### Point defects in crystals that contain titanium: calculated density of states near the Fermi level and distance to the site's neighbours

This table gives density of states near the Fermi level and distance to the site's neighbours for 12 point defects in crystals that contain titanium. The values are not measured. They were calculated with PBEsol, using the unnamed plane-wave code.

| crystal | crystal structure | defect | DOS within 0.4 eV of the Fermi level (states/eV per atom) | mean distance to neighbours (Å) |
|---|---|---|---|---|
| TiN | rock salt | Ni-doped, cell of 32 atoms | 0.5 | 2.12 |
| HfTi2CN2 | Imm2 | Zr-doped, cell of 30 atoms | 0.3 | 2.23 |
| TiS | NiAs type | Se-doped, cell of 36 atoms | 0.6 | 2.52 |
| Ti5Al2C3 | R-3m | 16.7% N | 0.4 | 2.10 |
| Ti | hcp | Pd-doped, cell of 36 atoms | 1.3 | 2.86 |
| TiW2MoO8 | Cm | 6.25% N | 0.2 | 1.94 |
| HfTi3Si4 | Pm | Sc-doped, cell of 32 atoms | 0.4 | 2.68 |
| TiCoSi | P-62m | Ni-doped, cell of 27 atoms | 0.7 | 2.62 |
| HfTi4N4 | I4/m | Bi-doped, cell of 36 atoms | 0.5 | 2.40 |
| TiC | rock salt | Hf-doped, cell of 32 atoms | 0.2 | 2.21 |
| TiAl5Ru6 | Cmmm | Cd-doped, cell of 36 atoms | 0.8 | 2.66 |
| Ti7CN6 | R-3m | 14.3% Zr | 0.4 | 2.23 |

Pd-doped Ti has the largest distance to the site's neighbours, 2.86 Å. TiW2MoO8 with 6.25% N has the smallest, 1.94 Å. The table shows a tendency for the distance to the site's neighbours to increase with the density of states near the Fermi level. Some crystals do not fit this tendency. The tendency does not hold for Se-doped TiS and Sc-doped HfTi3Si4. For Se-doped TiS, the density of states near the Fermi level is 0.6 states/eV per atom and the distance to the site's neighbours is 2.52 Å. For Sc-doped HfTi3Si4, they are 0.4 states/eV per atom and 2.68 Å. So Se-doped TiS has the higher density of states near the Fermi level but the smaller distance to the site's neighbours. The mean distance to the site's neighbours is 2.19 Å for the 4 crystals that contain carbon and 2.48 Å for the crystals that do not.